### Single layers that contain sulfur, density of states near the Fermi level and maximum atomic spin moment

Below are the density of states near the Fermi level and maximum atomic spin moment for 8 single layers that contain sulfur. I computed every value with LDA in VASP.

| crystal | DOS within 0.2 eV of the Fermi level (states/eV per atom) | max. spin moment of an atom (μB) |
|---|---|---|
| CrCoS2Br2 | 0.2 | 2.6 |
| MnS2 | 0.6 | 2.3 |
| TaVPtS6 | 0.6 | 1.4 |
| TaVPdS6 | 0.7 | 1.1 |
| TaVSnS6 | 0.5 | 0.7 |
| CoWS2Br2 | 0.8 | 0.4 |
| HfVSeS3 | 0.6 | 0.3 |
| V2SeS3 | 0.9 | 0.1 |

Where the maximum atomic spin moment is larger, the density of states near the Fermi level is usually lower. The rule is not strict. One exception is MnS2: its maximum atomic spin moment is larger than that of TaVSnS6 (2.3 μB against 0.7 μB), yet its density of states near the Fermi level is higher (0.6 states/eV per atom against 0.5 states/eV per atom). The density of states near the Fermi level runs from 0.2 states/eV per atom for CrCoS2Br2 up to 0.9 states/eV per atom for V2SeS3.